Computed values of the mean nearest-neighbour distance and band gap are given for 10 crystals that contain mercury. We used HSE06 within the unnamed code. Unlike the other columns, the mean atomic mass comes from the formula.

```json
[
  {"crystal": "HgS (zinc blende)", "mean atomic mass (u)": 116.33, "mean nearest-neighbour distance (Å)": 2.564, "band gap (eV)": 0.4},
  {"crystal": "MgHgS2 (P3m1)", "mean atomic mass (u)": 72.25, "mean nearest-neighbour distance (Å)": 2.486, "band gap (eV)": 1.7},
  {"crystal": "MgHg3Te4 (P-43m)", "mean atomic mass (u)": 142.06, "mean nearest-neighbour distance (Å)": 2.818, "band gap (eV)": 0.7},
  {"crystal": "Zn2HgSe3 (P1)", "mean atomic mass (u)": 94.71, "mean nearest-neighbour distance (Å)": 2.484, "band gap (eV)": 1.0},
  {"crystal": "Cu2HgSiTeSeS2 (Cm)", "mean atomic mass (u)": 78.31, "mean nearest-neighbour distance (Å)": 2.317, "band gap (eV)": 1.2},
  {"crystal": "Li2HgSiSe4 (I-42m)", "mean atomic mass (u)": 69.80, "mean nearest-neighbour distance (Å)": 2.393, "band gap (eV)": 2.2},
  {"crystal": "Hg3PbS4 (P-43m)", "mean atomic mass (u)": 117.15, "mean nearest-neighbour distance (Å)": 2.611, "band gap (eV)": 1.2},
  {"crystal": "Zn2HgS3 (P1)", "mean atomic mass (u)": 71.25, "mean nearest-neighbour distance (Å)": 2.366, "band gap (eV)": 1.6},
  {"crystal": "Li2HgSiSe4 (Ama2)", "mean atomic mass (u)": 69.80, "mean nearest-neighbour distance (Å)": 2.383, "band gap (eV)": 2.0},
  {"crystal": "Cu2HgSnSe4 (I-42m)", "mean atomic mass (u)": 95.28, "mean nearest-neighbour distance (Å)": 2.490, "band gap (eV)": 0.4}
]
```

In most cases, the crystals with a larger mean nearest-neighbour distance also have a higher mean atomic mass. An exception appears for Li2HgSiSe4 (I-42m) and Cu2HgSiTeSeS2. Their mean nearest-neighbour distances are 2.393 Å and 2.317 Å, so the mean nearest-neighbour distance of Li2HgSiSe4 (I-42m) is larger. Their mean atomic masses are 69.80 u and 78.31 u, so the mean atomic mass of Li2HgSiSe4 (I-42m) is lower.